For 8 films that contain indium, ionisation energy and mean nearest-neighbour distance were calculated with GPAW at the PBE level, and the results are collected below.

| crystal | crystal structure | film | ionisation energy (eV) | mean nearest-neighbour distance (Å) |
|---|---|---|---|---|
| Al2InSb3(11-20) | P3m1 | 9.0 Å | 4.785 | 2.708 |
| KInTe2(101) | I4/mcm | 11.3 Å | 4.806 | 2.978 |
| CuInS2(110) | I-42d | 9.9 Å | 5.095 | 2.331 |
| InP(110) | zinc blende | 8.4 Å | 5.239 | 2.550 |
| In2SeS(100) | Pmn2_1 | 6.1 Å | 5.305 | 2.502 |
| Al2InAs3(11-20) | P3m1 | 4.2 Å | 5.465 | 2.460 |
| AlInP2(11-20) | R3m | 4.0 Å | 5.757 | 2.367 |
| AlInO3(11-20) | R3c | 10.4 Å | 6.597 | 1.926 |

As a rule, a higher ionisation energy goes along with a smaller mean nearest-neighbour distance in this table. For In2SeS(100) and CuInS2(110), things go the other way: In2SeS(100) leads in ionisation energy with 5.305 eV against 5.095 eV, but its mean nearest-neighbour distance is larger, at 2.502 Å compared with 2.331 Å. Among these crystals, KInTe2(101) has the largest mean nearest-neighbour distance (2.978 Å) and AlInO3(11-20) the smallest (1.926 Å).